On the band gaps of crystals that contain tellurium

This section turns to 10 crystals that contain tellurium, whose band gaps were computed with WC as implemented in PySCF and are listed in the table that follows. The geometries were not relaxed anew here, but taken from an earlier relaxation with PBE. The mean atomic mass requires no calculation, since it is fixed by the chemical formula alone.

| crystal | structure | mean atomic mass (u) | band gap (eV) |
|---|---|---|---|
| PbTe | rock salt | 167.4 | 0.727 |
| Pb3TeSe2 | C2/m | 151.2 | 0.438 |
| HoTe | rock salt | 146.3 | 0.000 |
| CdPbTeSe | R3m | 131.5 | 0.000 |
| Ba4TeSe3 | Pm-3m | 114.2 | 1.817 |
| GeSn4Te4Se | R3m | 113.7 | 0.339 |
| CsNaTe | P4/nmm | 94.5 | 1.846 |
| AlCuTe2 | R-3m | 86.4 | 0.000 |
| Ge2TeS | Cm | 76.2 | 0.626 |
| Ti3P2Te3 | P-62m | 73.5 | 0.000 |

The mean atomic mass offers little guidance as to the band gap here, since the two show no clear connection across the table. Ba4TeSe3 and GeSn4Te4Se have nearly the same mean atomic mass, 114.2 u and 113.7 u, yet their values of band gap differ clearly, at 1.817 eV and 0.339 eV.